Calculated minimum optical phonon frequency and lattice parameter b for crystals of space group Pbam

The table lists the minimum optical phonon frequency and lattice parameter b of 10 crystals of space group Pbam, calculated with PBEsol in VASP.

| crystal | min. optical phonon at Γ (cm⁻¹) | b (Å) |
|---|---|---|
| Zn2SiO4 | 81 | 9.3682 |
| Ca2PbO4 | 75 | 9.7775 |
| Sr2PbO4 | 69 | 10.0864 |
| Cs2HgS2 | 32 | 10.0984 |
| Cs2HgSe2 | 28 | 10.2859 |
| BaTa2O6 | 53 | 10.4168 |
| Ba2PbO4 | 58 | 10.5756 |
| Cs2HgTe2 | 15 | 10.6285 |
| RbTe | 18 | 10.9237 |
| Ta2O5 | 52 | 11.9504 |

A higher minimum optical phonon frequency tends to go with a smaller lattice parameter b. Compare Ba2PbO4 and Cs2HgS2: the minimum optical phonon frequency of Ba2PbO4 is higher (58 cm⁻¹ against 32 cm⁻¹), but its lattice parameter b is larger (10.5756 Å against 10.0984 Å). A further exception: with 52 cm⁻¹ against 28 cm⁻¹, Ta2O5 has a higher minimum optical phonon frequency than Cs2HgSe2, yet a larger lattice parameter b (11.9504 Å against 10.2859 Å). Crystals that contain oxygen (6 in the table) average 65 cm⁻¹ in minimum optical phonon frequency, the rest 23 cm⁻¹. The highest minimum optical phonon frequency belongs to Zn2SiO4 at 81 cm⁻¹, the lowest minimum optical phonon frequency to Cs2HgTe2 at 15 cm⁻¹.